# Computed values: density of states near the Fermi level and Fermi velocity of crystals of space group Cmmm

Calculations with PBE in FLEUR gave the density of states near the Fermi level and Fermi velocity of 9 crystals of space group Cmmm. These values are collected in the table. Relaxation of the structures was done first, with r2SCAN. Mean atomic mass depends only on the formula. It is not a result of the calculations.

```
crystal  DOS within 0.2 eV of the Fermi level (states/eV per atom)  mean Fermi velocity (×10⁵ m/s)  mean atomic mass (u)
TaAl                                                         0.366                            5.69                   104
TaSi                                                         0.410                            8.30                   105
AlW                                                          0.452                            6.96                   105
ZrSi                                                         0.472                            4.35                    60
NbSi                                                         0.516                            7.30                    60
AlMo                                                         0.560                            6.13                    61
TiSi                                                         0.583                            4.38                    38
VSi                                                          0.712                            4.58                    40
Ti2AlCu                                                      1.048                            2.98                    47
```

The Fermi velocity ranges from 2.98 ×10⁵ m/s for Ti2AlCu to 8.30 ×10⁵ m/s for TaSi. In most pairs of crystals, the one with the higher Fermi velocity also has the higher mean atomic mass.

NbSi is an exception. Its Fermi velocity is higher than that of TaAl, 7.30 ×10⁵ m/s against 5.69 ×10⁵ m/s. Yet its mean atomic mass is lower, 60 u against 104 u. Another counterexample is TiSi compared with Ti2AlCu. TiSi has the higher Fermi velocity (4.38 ×10⁵ m/s vs. 2.98 ×10⁵ m/s). Its mean atomic mass is lower (38 u vs. 47 u). Going down a group changes one element in VSi 4.58 ×10⁵ m/s, NbSi 7.30 ×10⁵ m/s, TaSi 8.30 ×10⁵ m/s. The Fermi velocity increases at each step.